# Summary of minimum direct gaps across crystals that contain antimony

Entries: 13 crystals that contain antimony. Columns: minimum direct gaps, as calculated with r2SCAN+D3(BJ) in GPAW 26.7.0. Structures were relaxed beforehand with r2SCAN. The mean atomic mass follows directly from the formula and is not a calculated value.

| crystal | structure | minimum direct gap (eV) | mean atomic mass (u) |
|---|---|---|---|
| AlSb | zinc blende | 2.02 | 74.37 |
| NaSbO3 | Cmcm | 1.74 | 38.55 |
| Al3SbAs2 | I-4m2 | 1.63 | 58.76 |
| AlSb | wurtzite | 1.40 | 74.37 |
| Sb2TeSeS | Cc | 1.25 | 96.43 |
| NaSbS2 | C2/c | 1.17 | 52.22 |
| BaSb | P-6m2 | 1.07 | 129.55 |
| Al2InSbAs2 | Imm2 | 0.90 | 73.40 |
| Ba2AgSb | Heusler | 0.81 | 126.07 |
| AlGa2SbAs2 | I-4m2 | 0.74 | 73.01 |
| AlGa2Sb3 | P3m1 | 0.66 | 88.62 |
| NaSbS2 | C2/m | 0.55 | 52.22 |
| GaIn2SbP2 | P3m1 | 0.43 | 80.51 |

No clear link between the minimum direct gap and the mean atomic mass is visible here.